Computed minimum direct gaps for crystals of space group R3c that contain oxygen

Below are 6 crystals of space group R3c that contain oxygen. The columns give their minimum direct gaps. These values come from SCAN calculations in VASP. Before these calculations, the structures had been relaxed with PBEsol. The column for mean atomic mass needs no calculation. It follows directly from the formula.

| crystal | mean atomic mass (u) | minimum direct gap (eV) |
|---|---|---|
| LiTaO3 | 47 | 4.198 |
| MgHfO3 | 50 | 5.914 |
| AlGaO3 | 29 | 4.681 |
| HfZnO3 | 58 | 4.157 |
| BiFeO3 | 63 | 1.831 |
| ScAlO3 | 24 | 5.465 |

The mean atomic mass mostly falls as the minimum direct gap grows. A few crystals may break this pattern. An exception: MgHfO3 has a minimum direct gap of 5.914 eV, above the 4.681 eV of AlGaO3. Its mean atomic mass, 50 u, is higher than the 29 u of AlGaO3. Of all crystals here, MgHfO3 has the largest minimum direct gap. Its value is 5.914 eV. The smallest minimum direct gap is that of BiFeO3, at 1.831 eV.